# Survey of elastic constant C44, Young's modulus and minimum optical phonon frequency across crystals of three elements

We consider 18 crystals of three elements. Their elastic constant C44, Young's modulus and minimum optical phonon frequency were computed in the unnamed code at the PBEsol level and are listed below.

\begin{tabular}{lrrrr}
\hline
crystal & structure & C44 (GPa) & Young's modulus (GPa) & min. optical phonon at Γ (cm⁻¹) \\
\hline
LiYS2 & I-42d & 11.0 & 14 & 76.77 \\
GaIn2Bi3 & I-4m2 & 19.6 & 40 & 22.91 \\
ZnCuO2 & P-4m2 & 47.7 & 81 & 104.21 \\
ZrMoSi2 & R-3m & 103.6 & 119 & 148.22 \\
Sc2ZnGa & P4/mmm & 81.8 & 122 & 58.72 \\
Sc5As4Se & I4/m & 45.2 & 149 & 107.19 \\
InNi3Sn2 & P6/mmm & 57.1 & 153 & 83.05 \\
V6SnSb & Pm-3 & 52.2 & 182 & 103.85 \\
TaAlN2 & P3m1 & 46.3 & 198 & 151.21 \\
Nb4Se3S & P-6m2 & 122.8 & 228 & 91.19 \\
SnSiO4 & I4\_1md & 73.0 & 231 & 78.67 \\
AlRu2Mo & Heusler & 118.8 & 257 & 149.12 \\
SiGe5N8 & I-4 & 156.9 & 272 & 152.93 \\
Ga4InN5 & R-3m & 122.4 & 333 & 86.19 \\
Sc4InN5 & I4/m & 154.9 & 346 & 165.99 \\
ZrCrN2 & P-3m1 & 160.0 & 371 & 173.89 \\
TiNbC2 & P4/mmm & 190.8 & 533 & 263.97 \\
Ta2NbN3 & P-6m2 & 248.6 & 604 & 132.04 \\
\hline
\end{tabular}

The Young's modulus and the elastic constant C44 tend to rise together. Where the Young's modulus is higher, the elastic constant C44 is mostly higher too. TaAlN2 is an exception. Its Young's modulus is higher than that of ZrMoSi2 (198 GPa against 119 GPa). Yet its elastic constant C44, 46.3 GPa, is lower than that of ZrMoSi2, 103.6 GPa. Of all entries, Ta2NbN3 has the highest Young's modulus (604 GPa). At the other end stands LiYS2, with 14 GPa. Consider the 3 crystals that contain niobium. Their mean Young's modulus is 455 GPa. The remaining crystals average 191 GPa.